The following table gives calculated values of the elastic constant C11, elastic constant C12, volume per atom and longitudinal speed of sound for 11 crystals with the fcc structure. All calculations were carried out with PBE in Quantum ESPRESSO.

```
crystal  C11 (GPa)  C12 (GPa)  volume per atom (Å³)  longitudinal speed of sound (km/s)
Ir           585.6     232.66                14.495                                 5.4
Re           554.5     271.27                14.995                                 5.4
Tc           435.6     231.97                14.483                                 6.6
Rh           414.1     182.02                14.071                                 6.2
Pt           311.2     219.98                15.615                                 4.0
Ti           132.7      95.38                17.403                                 5.9
Sc            69.6      42.11                24.629                                 5.2
Pm            54.9      27.94                34.129                                 3.1
Pb            46.8      35.98                32.017                                 2.2
Mg            45.1      30.74                23.125                                 5.6
La            38.6      18.29                36.584                                 2.7
```

Crystals with a larger volume per atom tended to have a lower elastic constant C11. An exception was found in Ir and Rh. Although the volume per atom was larger for Ir (14.495 Å³) than for Rh (14.071 Å³), the elastic constant C11 of Ir was higher: 585.6 GPa against 414.1 GPa.

The comparison of Pm with Mg gave one more exception. In spite of the larger volume per atom of Pm, 34.129 Å³ compared with 23.125 Å³, its elastic constant C11 of 54.9 GPa was higher than the 45.1 GPa of Mg. Of all the crystals listed, La had the largest volume per atom and Rh the smallest.